### The distance to the site's neighbours, change in volume per atom and substitution energy of point defects in crystals that contain zirconium

Here we turn to 10 point defects in crystals that contain zirconium, whose distance to the site's neighbours, change in volume per atom and substitution energy were calculated with PET-OMat-S. All calculations were made in UPET 0.3.1, and the table below sets out the results.

| crystal | crystal structure | defect | mean distance to neighbours (Å) | change in volume (%) | substitution energy (eV) |
|---|---|---|---|---|---|
| Zr5Sn2C3 | R-3m | S-doped, cell of 30 atoms | 2.5076 | 2.041 | -0.590 |
| ZrTiSi2Ge2 | C2 | As-doped, cell of 36 atoms | 3.0036 | 0.506 | -0.300 |
| Zr3Ti3SiGe2 | P-62m | As-doped, cell of 54 atoms | 2.8097 | -0.150 | -0.812 |
| ZrMoN2 | P-6m2 | Hf-doped, cell of 36 atoms | 2.2679 | -0.222 | 0.040 |
| ZrCoNiSi2 | I-4m2 | Hf-doped, cell of 25 atoms | 2.9770 | -0.311 | 0.282 |
| ZrHf3O8 | P-4m2 | Ti-doped, cell of 48 atoms | 1.8913 | -0.652 | 1.477 |
| ZrPdAs | P-62m | Ti-doped, cell of 27 atoms | 2.9327 | -0.914 | 0.702 |
| ZrTi5 | P-6m2 | Ta-doped, cell of 24 atoms | 2.9986 | -1.119 | 0.119 |
| ZrHfTiN3 | P3m1 | Ta-doped, cell of 24 atoms | 2.2397 | -1.130 | 1.639 |
| ZrNi5 | F-43m | Ti-doped, cell of 24 atoms | 2.7581 | -1.379 | 0.661 |

The substitution energy spans a range from -0.812 eV for As-doped Zr3Ti3SiGe2 up to 1.639 eV for Ta-doped ZrHfTiN3. A higher substitution energy mostly goes together with a smaller change in volume per atom in this table, although some crystals depart from this. Compare Ti-doped ZrHf3O8 with Ta-doped ZrTi5. The substitution energy is 1.477 eV for Ti-doped ZrHf3O8 and 0.119 eV for Ta-doped ZrTi5, so that of Ti-doped ZrHf3O8 is higher. Even so, the change in volume per atom of Ti-doped ZrHf3O8, -0.652 %, is larger than that of Ta-doped ZrTi5, -1.119 %. The 3 crystals that contain silicon have a mean substitution energy of -0.277 eV, the others one of 0.578 eV.